### Computed volume per atom and band gap for a set of crystals of space group P4_2/nmc

For 10 crystals of space group P4_2/nmc, the volume per atom and band gap were determined by calculation. The method was PBEsol and the code was Quantum ESPRESSO. Band gaps calculated with PBEsol are generally smaller than the measured values.

| crystal | volume per atom (Å³) | band gap (eV) |
|---|---|---|
| TiO2 | 9.676 | 2.44 |
| ZrO2 | 11.091 | 4.00 |
| Cu3P2 | 14.672 | 0.00 |
| RbClO4 | 17.558 | 5.60 |
| Zn3P2 | 17.819 | 0.24 |
| ZrS2 | 19.995 | 0.70 |
| TiSe2 | 20.574 | 0.00 |
| ZrSe2 | 23.226 | 0.37 |
| Hg3P2 | 24.048 | 0.00 |
| CsScCl4 | 37.249 | 4.57 |

For ZrO2 4.00 eV, ZrS2 0.70 eV, ZrSe2 0.37 eV, where one element moves down its group while the rest of the composition is unchanged, each step lowers the band gap. Comparison of the band gap with the volume per atom reveals no consistent trend across these crystals. A mean band gap of 4.01 eV is obtained for the 3 crystals that contain oxygen, as opposed to 0.84 eV for the rest of the set.